Films that contain oxygen compared by surface energy and band gap

For 10 films that contain oxygen, the table gives the surface energy and band gap as calculated with PBE in GPAW.

```
crystal         crystal structure    film  surface energy (J/m²)  band gap (eV)
IrWO4(010)                   Cmmm  10.1 Å                   0.86            0.0
CsO2(100)                  I4/mmm   4.5 Å                   0.17            0.0
Cs2O(11-20)                  R-3m  10.6 Å                   0.15            0.5
GeSnO4(001)                I4_1/a   5.5 Å                   0.56            1.3
Ta2O5(010)                   Cmmm   6.6 Å                   0.64            1.9
Sr2MgB2O6(100)               C2/m   4.0 Å                   0.94            2.6
ZrTiO4(010)              P2_12_12   7.7 Å                   1.13            2.6
YVO4(001)                  I4_1/a   8.5 Å                   0.62            2.6
MgO(11-20)               P6_3/mmc   5.3 Å                   1.15            3.0
ZrO2(100)                P4_2/mnm   9.8 Å                   1.03            3.9
```

A larger band gap largely goes together with a higher surface energy, though not for every pair of crystals. The tendency does not hold for GeSnO4(001) and IrWO4(010). With a band gap of 1.3 eV, GeSnO4(001) exceeds IrWO4(010) (0.0 eV) in this respect, but its surface energy of 0.56 J/m² is lower than that of IrWO4(010), which is 0.86 J/m². Of all crystals listed, MgO(11-20) shows the highest surface energy, at 1.15 J/m², while Cs2O(11-20) shows the lowest, at 0.15 J/m².